## Chromium vacancies: calculated outward shift of the neighbours and density of states near the Fermi level

The table below lists the outward shift of the neighbours and density of states near the Fermi level of 10 chromium vacancies, calculated with PBEsol in the unnamed plane-wave code.

<table>
<tr><th>crystal</th><th>crystal structure</th><th>defect</th><th>mean outward shift of neighbours (Å)</th><th>DOS within 0.4 eV of the Fermi level (states/eV per atom)</th></tr>
<tr><td>CrAlMoC</td><td>P6_3mc</td><td>Cr vacancy, cell of 31 atoms</td><td>−0.044</td><td>0.651</td></tr>
<tr><td>CrB</td><td>Cmcm</td><td>Cr vacancy, cell of 23 atoms</td><td>−0.044</td><td>0.619</td></tr>
<tr><td>CrMo3N4</td><td>P-6m2</td><td>Cr vacancy, cell of 31 atoms</td><td>0.049</td><td>0.448</td></tr>
<tr><td>VCrO3</td><td>R3c</td><td>Cr vacancy, cell of 39 atoms</td><td>0.083</td><td>0.404</td></tr>
<tr><td>CrAg2O2</td><td>P-3m1</td><td>Cr vacancy, cell of 34 atoms</td><td>0.232</td><td>0.358</td></tr>
<tr><td>Cr5P4I4</td><td>P3m1</td><td>Cr vacancy (site 1 of 3), cell of 25 atoms</td><td>0.629</td><td>0.392</td></tr>
<tr><td>TiCrC2</td><td>R-3m</td><td>Cr vacancy, cell of 27 atoms</td><td>0.017</td><td>0.494</td></tr>
<tr><td>TaCr2</td><td>P6_3/mmc</td><td>Cr vacancy (site 1 of 2), cell of 35 atoms</td><td>−0.077</td><td>0.974</td></tr>
<tr><td>CrSi</td><td>P2_13</td><td>Cr vacancy, cell of 31 atoms</td><td>−0.036</td><td>0.903</td></tr>
<tr><td>HfCr2</td><td>P6_3/mmc</td><td>Cr vacancy (site 1 of 2), cell of 35 atoms</td><td>−0.025</td><td>0.988</td></tr>
</table>

Where density of states near the Fermi level is higher, outward shift of the neighbours is usually smaller. Compare the Cr vacancy in HfCr2 with the Cr vacancy in CrAlMoC. The density of states near the Fermi level of the Cr vacancy in HfCr2 is higher (0.988 states/eV per atom against 0.651 states/eV per atom), yet its outward shift of the neighbours (−0.025 Å) is larger than that of the Cr vacancy in CrAlMoC (−0.044 Å). Density of states near the Fermi level ranges from 0.358 states/eV per atom for the Cr vacancy in CrAg2O2 up to 0.988 states/eV per atom for the Cr vacancy in HfCr2.